## Crystals that contain sodium, with calculated Young's modulus and volume per atom

The data cover 19 crystals that contain sodium. Their Young's modulus and volume per atom were computed in SevenNet at the SevenNet-l3i5+D3(BJ) level. The mean atomic mass is not a result of the calculations. It follows from the formula.

```
crystal               Young's modulus (GPa)  volume per atom (Å³)  mean atomic mass (u)
BaNaHfNbO6 (F-43m)                    243.7                  13.7                  52.8
NaLiAl2O4 (C2/m)                      235.9                   8.8                  18.5
NaYSn2O6 (P4/mmm)                     200.8                  13.0                  44.5
Na2NbSbO6 (R-3)                       157.8                  11.9                  35.7
Na2TaNbO6 (R3)                        141.6                  12.1                  41.6
NaNbO3 (R3c)                          107.3                  12.2                  32.8
NaBiO3 (R-3c)                         103.9                  13.6                  56.0
Na2GeO2 (P2_12_12_1)                   69.5                  14.6                  30.1
Na2SnO2 (P2_12_12_1)                   56.6                  16.2                  39.3
Na2PbO2 (P2_12_12_1)                   42.2                  16.5                  57.0
Na3ZrF8 (Cmcm)                         35.8                  15.6                  26.0
Na3Li3CdBr8 (C2/m)                     33.1                  24.4                  56.1
Na3Ag2Cl5 (C2/m)                       32.3                  21.5                  46.2
Na2InH4O4F (P4/nmm)                    31.8                  12.4                  20.7
Na4Li2CdBr8 (I4/mmm)                   30.0                  25.4                  57.2
NaN3 (R-3m)                            20.1                  14.5                  16.3
CsNaI2O8 (R-3m)                        17.7                  18.6                  44.8
KNaSe (half-Heusler)                   15.9                  31.3                  47.0
Na3SbTe4 (I-43m)                        3.6                  29.4                  87.6
```

BaNaHfNbO6 has the highest Young's modulus, with 243.7 GPa. Na3SbTe4 has the lowest, with 3.6 GPa. As a rule, a higher Young's modulus comes with a smaller volume per atom. The trend is clear but not strict. Na2GeO2 and Na2InH4O4F go against this tendency. Na2GeO2 has the higher Young's modulus of the two (69.5 GPa against 31.8 GPa). Yet its volume per atom is larger (14.6 Å³ against 12.4 Å³). Na3Ag2Cl5 and Na2InH4O4F agree closely in Young's modulus, with 32.3 GPa and 31.8 GPa. They differ clearly in volume per atom, with 21.5 Å³ and 12.4 Å³. The mean Young's modulus is 162.6 GPa for the 4 crystals that contain niobium. It is 61.9 GPa for the remaining crystals. In the series Na2GeO2 69.5 GPa, Na2SnO2 56.6 GPa, Na2PbO2 42.2 GPa, only one element changes, moving down its group. The Young's modulus decreases every time.